The Fermi velocity and density of states near the Fermi level of crystals that contain sulfur

For 11 crystals that contain sulfur I calculated the Fermi velocity and density of states near the Fermi level with r2SCAN, using GPAW, and the following table sets out the results. For the structures I relied on a prior relaxation with PBE+D3(BJ), a separate method from the one behind these numbers. The mean atomic mass is taken from the formula, so it is not a calculated result like the rest of the table.

```
crystal          mean Fermi velocity (×10⁵ m/s)  DOS within 0.2 eV of the Fermi level (states/eV per atom)  mean atomic mass (u)
TaS2 (R-3m)                                 5.6                                                        0.5                 81.69
AuBiS2 (P3m1)                               5.0                                                        0.2                117.52
Cu2TeS (P4mm)                               4.6                                                        0.6                 71.69
ReSeS (R3m)                                 3.6                                                        0.7                 99.08
TiSeS (P3m1)                                3.5                                                        0.2                 52.97
HfTeS (P3m1)                                3.5                                                        0.1                112.72
VS2 (CdI2 type)                             3.4                                                        0.7                 38.35
TaS2 (R3m)                                  2.8                                                        0.7                 81.69
NbS2 (R3m)                                  2.4                                                        0.8                 52.34
NbSeS (R3m)                                 2.3                                                        0.9                 67.98
NbTeS (R3m)                                 2.3                                                        0.9                 84.19
```

Of the crystals in the table, 3 contain niobium. Their mean Fermi velocity is 2.3 ×10⁵ m/s, against 4.0 ×10⁵ m/s for the remaining ones. If I compare two crystals from the table, the one with the higher Fermi velocity more often than not has the lower density of states near the Fermi level. Compare TaS2 (R-3m) and HfTeS. The Fermi velocity is 5.6 ×10⁵ m/s for TaS2 (R-3m) and 3.5 ×10⁵ m/s for HfTeS, the density of states near the Fermi level 0.5 states/eV per atom and 0.1 states/eV per atom. Here the crystal with the higher Fermi velocity has the higher density of states near the Fermi level, contrary to the trend. Likewise, Cu2TeS has a higher Fermi velocity than TiSeS, at 4.6 ×10⁵ m/s compared with 3.5 ×10⁵ m/s, while its density of states near the Fermi level, 0.6 states/eV per atom, is higher than that of TiSeS, which is 0.2 states/eV per atom.